# Calculated minimum optical phonon frequency, Grüneisen parameter and entropy at 298 K of crystals of three elements

This table covers 16 crystals of three elements. For each crystal it gives the minimum optical phonon frequency, Grüneisen parameter and entropy at 298 K. The values come from calculations with PBEsol, run in Quantum ESPRESSO 7.5.

```
crystal         structure  min. optical phonon at Γ (cm⁻¹)  Grüneisen parameter at 300 K  entropy at 298 K (J/(K·mol of atoms))
B4AsN3              P-43m                              366                         1.148                                    7.5
LiCoO2               R-3m                              243                         1.375                                   13.2
SiSnC2              P-4m2                              232                         0.820                                   14.2
ZrGeO4             I4_1/a                              160                         1.023                                   16.1
InAlN2               R-3m                              185                         1.959                                   17.5
LiAl2Pd           Heusler                              199                         1.746                                   24.5
GaBAs2              P-4m2                              106                         0.843                                   24.7
RbMgF3   cubic perovskite                              143                         1.540                                   25.6
AlRu2Mo           Heusler                              147                         2.235                                   29.6
RbBrO3                R3m                               74                         1.583                                   31.5
LiGa2Rh           Heusler                              166                         1.930                                   31.8
LiInGe       half-Heusler                              184                         1.314                                   33.4
LiYTe2               R-3m                               93                         1.581                                   40.4
KNaTe              P4/nmm                               59                         1.450                                   44.6
ScInAu2           Heusler                               73                         2.483                                   46.6
BaICl              P4/nmm                               51                         1.940                                   46.9
```

In most cases, the crystal with the higher entropy at 298 K has the lower minimum optical phonon frequency. LiInGe and GaBAs2 go against this tendency. The entropy at 298 K of LiInGe is higher, at 33.4 J/(K·mol of atoms) against 24.7 J/(K·mol of atoms). Yet its minimum optical phonon frequency is higher, at 184 cm⁻¹ against 106 cm⁻¹.

Another counterexample involves LiGa2Rh and RbMgF3. Of the two, LiGa2Rh has the higher entropy at 298 K: 31.8 J/(K·mol of atoms), while RbMgF3 has 25.6 J/(K·mol of atoms). Still, LiGa2Rh has a minimum optical phonon frequency of 166 cm⁻¹, which is higher than the 143 cm⁻¹ of RbMgF3. The minimum optical phonon frequency ranges from 51 cm⁻¹ for BaICl to 366 cm⁻¹ for B4AsN3.